We have now calculated the band gaps for 10 crystals that contain nitrogen, using LDA in GPAW, and the results are collected in the table. For the geometry, we relied on structures relaxed earlier with PBEsol. Unlike the other columns, the mean atomic mass comes straight from the formula rather than from the calculations. As a caveat, this kind of calculation does not show which of these crystals can be made, and some exist only on paper.

| crystal | structure | mean atomic mass (u) | band gap (eV) |
|---|---|---|---|
| Si5SnN8 | R-3m | 26.51 | 2.400 |
| GaIn3As2N2 | Pmm2 | 74.01 | 0.000 |
| Mg2SiSnN4 | Pc | 31.43 | 2.391 |
| Hf2TeN2 | Immm | 102.52 | 0.580 |
| Al4GaInN6 | Cm | 31.38 | 2.498 |
| In3AsPN | P3m1 | 77.39 | 0.000 |
| Al2GaIn3N6 | P3m1 | 46.02 | 0.621 |
| AlBN2 | P3m1 | 16.45 | 4.060 |
| Ta2MoCN2 | Amm2 | 82.98 | 0.000 |
| MgSiN2 | Pna2_1 | 20.10 | 4.145 |

The mean band gap is 2.979 eV among the 3 crystals that contain silicon and 1.108 eV among those that don't. On the whole, the band gap goes down as the mean atomic mass goes up, although some crystals may not fit the trend. A case that breaks the pattern is Hf2TeN2 next to GaIn3As2N2. Its mean atomic mass is higher, 102.52 u compared with 74.01 u, and still its band gap is larger, 0.580 eV compared with 0.000 eV.